## Table of volume per atom, elastic constant C12 and elastic constant C44 for crystals of three elements

This table covers 10 crystals of three elements. Listed are volume per atom, elastic constant C12 and elastic constant C44, calculated at the PET-MAD-S 1.6 level with UPET 0.3.1.

| crystal | volume per atom (Å³) | C12 (GPa) | C44 (GPa) |
|---|---|---|---|
| Pb6As3P (R-3m) | 33.2 | 35.88 | 6 |
| RbTe2Se6 (R-3m) | 34.9 | 19.21 | 3 |
| ScIn5N6 (P3m1) | 15.4 | 110.48 | 49 |
| GaAlN2 (P3m1) | 10.9 | 125.54 | 103 |
| AgSn2As2 (R-3m) | 23.8 | 40.59 | 4 |
| Mg2AsI (R3m) | 31.9 | 28.54 | 4 |
| ScGaO3 (R3) | 11.1 | 138.89 | 58 |
| Ga2InN3 (I-4m2) | 12.7 | 56.81 | 120 |
| Na3Li3Sb2 (P3m1) | 24.5 | 22.78 | 8 |
| Cu2AgSb (P3m1) | 17.1 | 93.27 | 10 |

Of all entries, RbTe2Se6 shows the largest volume per atom and GaAlN2 the smallest: 34.9 Å³ against 10.9 Å³. In most pairs of crystals, the one with the higher elastic constant C12 has the smaller volume per atom. The tendency does not hold for Pb6As3P and Na3Li3Sb2. With elastic constant C12 values of 35.88 GPa and 22.78 GPa, the volume per atom of Pb6As3P is larger: 33.2 Å³ against 24.5 Å³.